### Data set: mean nearest-neighbour distance, electron affinity and ionisation energy of single layers

We calculate the mean nearest-neighbour distance, electron affinity and ionisation energy of 8 single layers with PBEsol+D3, running GPAW, and collect the results in this table.

| crystal | mean nearest-neighbour distance (Å) | electron affinity (eV) | ionisation energy (eV) |
|---|---|---|---|
| SnSe2 | 2.702 | 5.20 | 5.935 |
| CdCl2 | 2.616 | 3.85 | 7.862 |
| CdI2 | 2.961 | 3.80 | 6.189 |
| GaTe | 2.536 | 3.78 | 5.353 |
| InTe | 2.778 | 3.77 | 5.476 |
| ZnO | 1.988 | 3.46 | 4.182 |
| SnO | 2.218 | 2.57 | 5.560 |
| BN | 1.446 | 1.25 | 5.897 |

CdI2 has the largest mean nearest-neighbour distance in the table, at 2.961 Å, and BN has the smallest, at 1.446 Å. Crystals with a larger mean nearest-neighbour distance mostly have a larger electron affinity as well. CdI2 breaks the pattern relative to SnSe2. Its mean nearest-neighbour distance is larger (2.961 Å against 2.702 Å), while its electron affinity is smaller (3.80 eV against 5.20 eV).